## Calculated density and volume per atom for crystals of three elements

The density and volume per atom of 7 crystals of three elements were computed in SevenNet 0.13.0 at the SevenNet-0 level and are listed here.

| crystal | structure | density (g/cm³) | volume per atom (Å³) |
|---|---|---|---|
| Ca2SeS | P-4m2 | 2.318 | 34.2 |
| ZnPt3O4 | Pm-3n | 12.113 | 12.2 |
| HfTiO4 | P-42_1m | 6.865 | 11.7 |
| HfNbN2 | P-3m1 | 10.953 | 11.3 |
| Si3GeC4 | P3m1 | 3.796 | 11.2 |
| Ge3SnO8 | Cmmm | 6.155 | 10.4 |
| AlBN2 | P-4m2 | 3.336 | 8.2 |

The volume per atom does not follow the density in any clear way here. Dividing the mean atomic mass by the volume per atom gives the density. In u and Å³, a factor of 1.6605 yields g/cm³. Ca2SeS has the largest volume per atom, 34.2 Å³, while AlBN2 has the smallest, 8.2 Å³.